Calculated minimum direct gap and surface energy of films that contain oxygen

Here we have calculated the minimum direct gap and surface energy for 6 films that contain oxygen, using LDA as the method and GPAW as the program, and collected the results in a table.

```
crystal      crystal structure    film  minimum direct gap (eV)  surface energy (J/m²)
GeO2(0001)              P3_121   5.6 Å                      2.0                  2.021
In2O3(0001)               R-3c   4.8 Å                      1.2                  1.445
InHO2(100)              Pmn2_1   9.8 Å                      1.9                  1.435
HfTiO4(010)                 Pc   9.8 Å                      3.7                  1.301
Ta2O5(001)                C2/m  13.8 Å                      2.2                  1.077
TiSnO4(100)              I-4m2   7.6 Å                      3.2                  0.935
```

Reading down the column, we find that the minimum direct gap is largest for HfTiO4(010), at 3.7 eV, and smallest for In2O3(0001), at 1.2 eV. The surface energy and the minimum direct gap generally move in opposite directions here: where the surface energy is higher, the minimum direct gap is usually smaller. Not every pair follows the trend, however. GeO2(0001) has a higher surface energy than In2O3(0001), with 2.021 J/m² compared with 1.445 J/m², but its minimum direct gap of 2.0 eV is larger than the 1.2 eV of In2O3(0001).